### Computed band gaps for crystals that contain oxygen

For 13 crystals that contain oxygen I have computed the band gaps with LAK, using VASP 6.6.1. The results are collected in the table below. I did not relax the structures with the method used for the properties but beforehand, with r2SCAN. The mean atomic mass is derived from the formula of each crystal and not from the calculations.

```
crystal             band gap (eV)  mean atomic mass (u)
LuAlO3 (Imma)                 5.3                 49.99
YScSi2O7 (C2/c)               5.2                 27.46
AlIn3O6 (R-3)                 2.7                 46.74
ZnSbAsO (P4/nmm)              0.0                 69.52
HfGeO4 (Pmmn)                 2.1                 52.52
Zr2TiPb3O9 (Cmmm)             3.2                 66.39
AlGaIn2O6 (Cm)                2.3                 42.23
KBiO2 (R-3m)                  1.4                 70.02
CaIrS2O (Cmcm)                0.0                 62.48
HfVMo2O8 (P-4m2)              0.0                 45.78
Ba2NbFeO6 (P4/mmm)            0.0                 51.94
Zr2NbO6 (P-3m1)               0.0                 41.26
CdSnO3 (C2/m)                 1.4                 55.82
```

The mean band gap is 3.4 eV for the 3 crystals that contain aluminium and 1.3 eV for all the others. The band gap gives little indication of the mean atomic mass here. The two do not appear to be related in any clear way.